### Films with (111) faces and their mean nearest-neighbour distance and work function

Below you'll find the mean nearest-neighbour distance and work function of 13 films with (111) faces. Everything was calculated in GPAW 26.7.0 at the PBE level.

\begin{tabular}{lrrrr}
\hline
crystal & crystal structure & film & mean nearest-neighbour distance (Å) & work function (eV) \\
\hline
Pd(111) & fcc & 6.7 Å & 2.79 & 5.2 \\
Ag2Ru(111) & antifluorite & 10.8 Å & 2.67 & 4.8 \\
Cu(111) & – & 8 Å, Cu at the surface & 2.56 & 4.8 \\
AlCu3(111) & – & 8 Å, Al at the surface & 2.59 & 4.7 \\
Fe3Pd(111) & Cu3Au type & 4.3 Å & 2.48 & 4.6 \\
AlInCu6(111) & – & 8 Å, In at the surface & 2.59 & 4.4 \\
Li3Zn4Cu(111) & – & 14 Å, Cu at the surface & 2.53 & 4.3 \\
Zr(111) & fcc & 12.9 Å & 3.11 & 4.2 \\
AgSn2(111) & fluorite & 7.9 Å & 2.89 & 4.0 \\
Nb(111) & bcc & 6.7 Å & 2.68 & 3.6 \\
Ti2Ni(111) & – & 10 Å, Ti at the surface & 2.52 & 2.9 \\
LiZn(111) & Fd-3m & 17.8 Å & 2.62 & 2.8 \\
K(111) & bcc & 10.6 Å & 4.47 & 2.3 \\
\hline
\end{tabular}

- The largest mean nearest-neighbour distance in the table belongs to K(111), at 4.47 Å, and the smallest to Fe3Pd(111), at 2.48 Å.
- If you try to line up mean nearest-neighbour distance against work function here, no pattern really shows up.
- If you only looked at mean nearest-neighbour distance, you'd call Li3Zn4Cu(111) (2.53 Å) and Ti2Ni(111) (2.52 Å) alike. Their work function of 4.3 eV and 2.9 eV says otherwise.